The following values of the elastic constant C11 and lattice parameter a refer to 17 crystals with the cubic Laves structure and were obtained from PET-MAD-S 1.6 calculations performed with UPET.

```
crystal  C11 (GPa)   a (Å)
Ru2W         463.9  7.0637
NbRu2        344.6  7.1718
V2W          327.9  6.9491
NbZn2        277.0  7.0816
ZrAl2        256.9  7.4775
TaNb2        231.4  7.6141
YPt2         222.3  7.6385
SrPt2        191.3  7.8243
LaRh2        171.3  7.6672
ZrV2         166.7  7.3777
CdPd2        138.9  7.4394
Au2Bi        133.4  8.0383
CaPd2        130.5  7.6924
SrPd2        118.0  7.8571
NaAu2         99.4  7.8687
Au2Pb         99.2  8.0622
LaMg2         61.3  8.7587
```

Among the crystals listed, Ru2W has the highest elastic constant C11, at 463.9 GPa, and LaMg2 the lowest, at 61.3 GPa. For most pairs of crystals in the table, the one with the higher elastic constant C11 has the smaller lattice parameter a. An exception is TaNb2 compared with ZrV2: its elastic constant C11 is higher, 231.4 GPa against 166.7 GPa, yet its lattice parameter a, 7.6141 Å, is larger than the 7.3777 Å of ZrV2. A mean elastic constant C11 of 110.7 GPa is found for the 3 entries that contain gold, compared with 221.6 GPa for the rest of the table.